The table below collects the minimum direct gap and ionisation energy of 8 films that contain strontium, all of which were calculated with HISS in the unnamed code. The calculations start from crystal structures that had already been relaxed with HSE06.

```
crystal         crystal structure    film  minimum direct gap (eV)  ionisation energy (eV)
Sr2ZnAsP(110)              Cmc2_1   8.2 Å                    1.822                   3.455
SrB2C2(101)                I4/mcm   8.9 Å                    1.423                   4.183
SrCa4O5(010)                 C2/m   5.1 Å                    3.074                   4.381
Sr2TiO4(100)               I4/mmm   7.7 Å                    4.743                   5.324
SrS3(010)                    Aea2   4.0 Å                    3.079                   5.596
Sr2SnO4(110)                 Cmce  10.4 Å                    4.662                   6.650
SrAlGaSe4(100)             P4/nbm   7.7 Å                    3.907                   7.098
SrTa2O6(11-20)              P-31m   7.9 Å                    6.664                   9.259
```

The highest ionisation energy in the table is found for SrTa2O6(11-20), namely 9.259 eV, and the lowest for Sr2ZnAsP(110), namely 3.455 eV. The ionisation energy and the minimum direct gap broadly move together in this set, so that crystals with a higher ionisation energy mostly show a larger minimum direct gap as well. An exception can be seen in SrAlGaSe4(100) compared with Sr2TiO4(100), since SrAlGaSe4(100) has a higher ionisation energy (7.098 eV as opposed to 5.324 eV) but a smaller minimum direct gap (3.907 eV as opposed to 4.743 eV).